Calculated minimum direct gaps for crystals of space group R-3c that contain oxygen

Calculations with G0W0@PBE in VASP give the minimum direct gaps of the 13 crystals of space group R-3c that contain oxygen shown in the table. The geometries used here come from an earlier relaxation with PBEsol. The mean atomic mass follows from the formula alone and is not computed.

| crystal | mean atomic mass (u) | minimum direct gap (eV) |
|---|---|---|
| TeO3 | 43.90 | 2.83 |
| AgNO3 | 33.97 | 3.52 |
| AlInO3 | 37.96 | 3.66 |
| LiNbO3 | 29.57 | 3.85 |
| LiAsO3 | 25.97 | 4.48 |
| InBO3 | 34.73 | 5.29 |
| LaAlO3 | 42.78 | 5.87 |
| Sc2O3 | 27.58 | 6.55 |
| GaBO3 | 25.71 | 6.57 |
| LiNO3 | 13.79 | 7.18 |
| YAlO3 | 32.78 | 7.20 |
| ZnCO3 | 25.08 | 7.21 |
| Al2O3 | 20.39 | 8.84 |

Reading down the minimum direct gap column, the largest value is that of Al2O3, 8.84 eV, and the smallest value is that of TeO3, 2.83 eV. The minimum direct gap and the mean atomic mass tend to run in opposite directions: where the minimum direct gap is larger, the mean atomic mass is usually lower. An exception: LaAlO3 has a larger minimum direct gap than AgNO3 (5.87 eV and 3.52 eV), but the mean atomic mass of LaAlO3, 42.78 u, is higher than that of AgNO3, 33.97 u.